## Calculated maximum zone-centre phonon frequency without LO shift, minimum optical phonon frequency and volume per atom across crystals that contain cadmium

The table lists 10 crystals that contain cadmium. For each one it gives the maximum zone-centre phonon frequency without LO shift, minimum optical phonon frequency and volume per atom. All values were calculated with PET-OMat-S in UPET 0.3.1.

\begin{tabular}{lrrrr}
\hline
crystal & structure & max. phonon at Γ, no LO shift (cm⁻¹) & min. optical phonon at Γ (cm⁻¹) & volume per atom (Å³) \\
\hline
Cd2Co3Ni3C2 & P-4m2 & 630.29 & 91.24 & 11.360 \\
MgZn2CdS4 & P3m1 & 368.11 & 39.21 & 22.370 \\
LiCdN & half-Heusler & 314.59 & 270.81 & 13.061 \\
MgCd3Se2S2 & Cmm2 & 309.06 & 46.23 & 27.180 \\
Sc3Ta3Cd2 & P-4m2 & 220.21 & 80.13 & 20.242 \\
MgCd2Ag & Heusler & 189.73 & 91.93 & 20.053 \\
ZnCd3Te2Se2 & P3m1 & 182.00 & 28.23 & 31.379 \\
Cd2AgRh & Heusler & 151.69 & 98.68 & 17.970 \\
CdPbTeSe & Pmm2 & 142.16 & 30.14 & 38.461 \\
CdPbTe2 & R-3m & 106.70 & 30.56 & 32.028 \\
\hline
\end{tabular}

Crystals with a higher minimum optical phonon frequency mostly have a smaller volume per atom. The rule is not strict, though. Cd2AgRh and Cd2Co3Ni3C2 go against the trend. The minimum optical phonon frequency is 98.68 cm⁻¹ for Cd2AgRh and 91.24 cm⁻¹ for Cd2Co3Ni3C2. But the volume per atom is 17.970 Å³ for Cd2AgRh and 11.360 Å³ for Cd2Co3Ni3C2, so it is larger for Cd2AgRh. The 3 crystals that contain tellurium have a mean volume per atom of 33.956 Å³. The others average 18.891 Å³. The volume per atom ranges from 11.360 Å³ for Cd2Co3Ni3C2 up to 38.461 Å³ for CdPbTeSe.